## A table of mean nearest-neighbour distance and density for crystals of space group Cmmm

We report the mean nearest-neighbour distance and density of 10 crystals of space group Cmmm, calculated at the PET-OMAD-S+D3(BJ) level with UPET. Unlike the other columns, the mean atomic mass follows from the composition.

```
crystal  mean nearest-neighbour distance (Å)  mean atomic mass (u)  density (g/cm³)
SnSiO4                                  1.83                 35.13              5.9
SiTeO4                                  1.86                 36.61              5.5
TiSnF8                                  1.87                 31.86              4.2
TaAsO4                                  2.00                 53.31              7.5
ZnCdF4                                  2.05                 42.30              5.3
Mg7ZnO8                                 2.09                 22.72              4.1
TiBr2F2                                 2.11                 49.13              3.5
HfCl2F2                                 2.16                 57.48              3.8
HfBr2F2                                 2.22                 75.26              4.6
HfI2F2                                  2.31                 94.06              5.3
```

At the two ends of the mean nearest-neighbour distance range sit HfI2F2, with 2.31 Å, and SnSiO4, with 1.83 Å. As a general tendency, the mean nearest-neighbour distance is larger in crystals whose mean atomic mass is higher. An exception appears for SiTeO4 and Mg7ZnO8, where SiTeO4 has the higher mean atomic mass (36.61 u against 22.72 u) but a smaller mean nearest-neighbour distance (1.86 Å against 2.09 Å).